Crystals that contain gallium: band gaps

What follows is a table of 12 crystals that contain gallium. The band gaps in it were calculated at the GLLB-SC level with GPAW 26.7.0. The crystal structures were relaxed beforehand with PBE, not with the method used for these values. Unlike the other columns, the mean atomic mass is simply worked out from the formula.

| crystal | structure | mean atomic mass (u) | band gap (eV) |
|---|---|---|---|
| GaAl3N4 | Pm | 25.84 | 5.274 |
| Ga2O3 | R3m | 37.49 | 3.574 |
| Al2GaInP4 | P-42m | 45.30 | 2.426 |
| AlGa3In2N6 | Cm | 45.82 | 1.975 |
| YGaN2 | I4_1/amd | 46.66 | 3.385 |
| Ga6AsP5 | C2 | 54.01 | 2.276 |
| GaInCd2O5 | P6_3/mmc | 54.37 | 1.729 |
| AlGa2As3 | I-4m2 | 65.20 | 1.273 |
| CsGaS2 | C2/c | 66.69 | 5.497 |
| Ga3AlAs4 | P3m1 | 66.98 | 0.848 |
| Ga2In2AsP3 | Amm2 | 67.12 | 1.038 |
| GaInAsP | Pmn2_1 | 72.61 | 0.833 |

There is a general tendency for the mean atomic mass to be lower when the band gap is larger, but it is a tendency, not a strict rule. For CsGaS2 and AlGa3In2N6, the band gap is 5.497 eV and 1.975 eV, and the mean atomic mass is 66.69 u and 45.82 u. Here the crystal with the larger band gap has the higher mean atomic mass, against the tendency. Splitting the table helps here: 5 crystals contain arsenic, with a mean band gap of 1.254 eV, while the others average 3.409 eV. The largest band gap in the table belongs to CsGaS2 (5.497 eV). The smallest belongs to GaInAsP (0.833 eV).